Crystals of space group I-4m2: computed band gaps

Below you will find band gaps of 7 crystals of space group I-4m2. The numbers come from r2SCAN calculations run in Quantum ESPRESSO. The geometries were taken as relaxed with PBEsol, a different method from the one used for these results. Unlike the other columns, mean atomic mass follows from the chemical formula alone. Whether all of these crystals can be made is not something these calculations reveal, and some of them have only been described on paper.

```
crystal	mean atomic mass (u)	band gap (eV)
YFeCoB2	45.06	0.0
ZrTiO4	33.85	2.8
KLiZnS2	35.11	3.2
Ti4CN	36.25	0.0
LaYP2O8	34.81	6.4
LiZnAgS2	48.86	1.1
Hf2Ti2CN	79.79	0.0
```

In most cases a larger band gap goes along with a lower mean atomic mass. Compare LiZnAgS2 with Ti4CN: LiZnAgS2 has the larger band gap, 1.1 eV against 0.0 eV, and still its mean atomic mass is higher, 48.86 u against 36.25 u.